Results for crystals of three elements: elastic constant C33, elastic constant C13, elastic constant C11 and transverse speed of sound

Using GPAW at the WC level, we calculated the elastic constant C33, elastic constant C13, elastic constant C11 and transverse speed of sound of 11 crystals of three elements. The values are listed below.

```
crystal	structure	C33 (GPa)	C13 (GPa)	C11 (GPa)	transverse speed of sound (km/s)
InAlSb2	P-4m2	70.07	38.2	88	2.2
GaAlSb2	P-4m2	81.37	39.8	99	2.5
Al3As2P	P3m1	149.35	41.2	141	3.6
LaAlGa	P-6m2	83.20	42.0	155	3.0
Al2SbAs	P-4m2	92.45	47.0	114	2.9
AlInAs2	P-4m2	90.71	50.3	116	2.6
Ga5As4P	I-4	114.28	54.0	123	2.9
Al3P2N	P3m1	231.61	59.9	162	4.3
Al3AsP2	I-4m2	120.84	62.5	149	3.9
GaBP2	P-4m2	230.01	75.8	230	4.6
Cu2CN2	I4/mmm	230.36	110.7	141	2.3
```

Of the crystals in the table, GaBP2 has the highest elastic constant C11 (230 GPa) and InAlSb2 the lowest elastic constant C11 (88 GPa). The transverse speed of sound and the elastic constant C11 broadly move together. A crystal with a higher transverse speed of sound will usually have a higher elastic constant C11, though not always. Compare Al2SbAs with Cu2CN2: Al2SbAs has the higher transverse speed of sound (2.9 km/s against 2.3 km/s) but the lower elastic constant C11 (114 GPa against 141 GPa). For the 3 crystals that contain antimony, the mean elastic constant C11 comes to 100 GPa. For all other crystals it is 152 GPa.